## Point defects in crystals that contain zinc: outward shift of the neighbours and defect formation energy

The table below lists the outward shift of the neighbours and defect formation energy of 11 point defects in crystals that contain zinc, as calculated with PET-MAD-S 1.6+D3(BJ) in UPET 0.3.1.

| crystal | crystal structure | defect | mean outward shift of neighbours (Å) | defect formation energy (eV) |
|---|---|---|---|---|
| ZnCdTe2 | P3m1 | Zn vacancy, cell of 35 atoms | -0.14 | 2.3 |
| ZnTe | Imm2 | Te vacancy, −3% biaxial strain in the (110) plane, cell of 31 atoms | -0.17 | 3.6 |
| Zn6SeS5 | P3m1 | Zn vacancy (site 6 of 6), cell of 35 atoms | -0.05 | 4.7 |
| Mg3Zn2S5 | I4/mmm | S vacancy (next to 4 Mg and 2 Zn), cell of 49 atoms | 0.23 | 3.2 |
| Cu2ZnSnS4 | I-4 | Sn-on-Zn antisite, cell of 32 atoms | 0.27 | 2.4 |
| MgZn6Te7 | R3m | Zn vacancy (site 6 of 6), cell of 41 atoms | -0.15 | 2.5 |
| ZnS | R3m | S-on-Zn antisite (site 5 of 5), cell of 30 atoms | 0.13 | 6.6 |
| Zn2TeSe | P3m1 | Te vacancy, cell of 35 atoms | -0.39 | 3.0 |
| Mg2Zn3S5 | R3m | Mg-on-Zn antisite (site 3 of 3), cell of 30 atoms | 0.08 | -1.3 |
| ZnHg4Te5 | R3m | Hg vacancy (site 3 of 4), cell of 29 atoms | -0.32 | 1.4 |
| Zn2SiGeAs4 | I-4 | As vacancy, cell of 39 atoms | -0.05 | 2.7 |

No consistent relation between the defect formation energy and the outward shift of the neighbours can be seen in these data. Of the crystals listed, 5 contain tellurium. Their outward shift of the neighbours averages -0.23 Å, while the remaining crystals average 0.10 Å. The defects are neutral, and their energies refer to atoms exchanged with the pure elements.